### Results for crystals of space group P3m1: band gap, lattice parameter a and density

The table lists the band gap, lattice parameter a and density of 7 crystals of space group P3m1. All values were calculated with PBE+SOC in the unnamed plane-wave code.

| crystal | band gap (eV) | a (Å) | density (g/cm³) |
|---|---|---|---|
| Si3GeC2 | 0.0 | 3.2061 | 3.82 |
| GeSn3C2 | 0.0 | 3.8144 | 6.14 |
| Zn2SeS | 1.3 | 3.9455 | 4.60 |
| NaCuCl2 | 0.9 | 4.0500 | 2.69 |
| Cd2SeS | 0.6 | 4.2856 | 5.01 |
| Al2GaSb3 | 0.2 | 4.4012 | 4.50 |
| NaAuCl2 | 0.0 | 4.4080 | 4.30 |

The density and the lattice parameter a show no clear relation in this table. Sorted by density, the table starts with NaCuCl2 at 2.69 g/cm³. It ends with GeSn3C2 at 6.14 g/cm³.